I calculated the density of states near the Fermi level, Fermi velocity, degree of spin polarisation near the Fermi level and net spin moment per atom of 12 crystals of two elements with LDA (VWN), using FLEUR MaX-R8.1, and collected the results in the table below. All structures come from an earlier relaxation with PBEsol, and I used them as they were.

```
crystal,structure,DOS within 0.2 eV of the Fermi level (states/eV per atom),mean Fermi velocity (×10⁵ m/s),degree of spin polarisation (%),net moment per atom (μB)
DyMg,CsCl type,8.51,0.4,85.8,2.395
Mn2Co,Fmmm,2.04,2.1,6.0,1.005
CoO,rock salt,2.00,1.5,67.6,1.283
Ni2Pt,CdI2 type,1.64,2.8,72.8,0.504
Ru3Si,Fm-3m,1.49,2.2,8.5,0.334
CoRu,R-3m,1.38,4.1,7.1,0.135
NbCo,WC type,1.34,3.2,6.8,0.267
MnFe3,P2/m,1.17,2.6,36.8,1.696
FeCu,P4/mmm,1.03,3.5,56.3,1.223
FeCo,Cmmm,1.02,3.2,61.0,2.098
MnPt,P4/mmm,0.77,4.2,4.7,2.082
FePd,P4/mmm,0.65,4.5,58.4,1.597
```

The density of states near the Fermi level is highest for DyMg, at 8.51 states/eV per atom, and lowest for FePd, at 0.65 states/eV per atom. Most crystals with a higher density of states near the Fermi level come out with a lower Fermi velocity. CoRu has a higher density of states near the Fermi level than FeCo (1.38 states/eV per atom against 1.02 states/eV per atom), yet its Fermi velocity is higher (4.1 ×10⁵ m/s against 3.2 ×10⁵ m/s).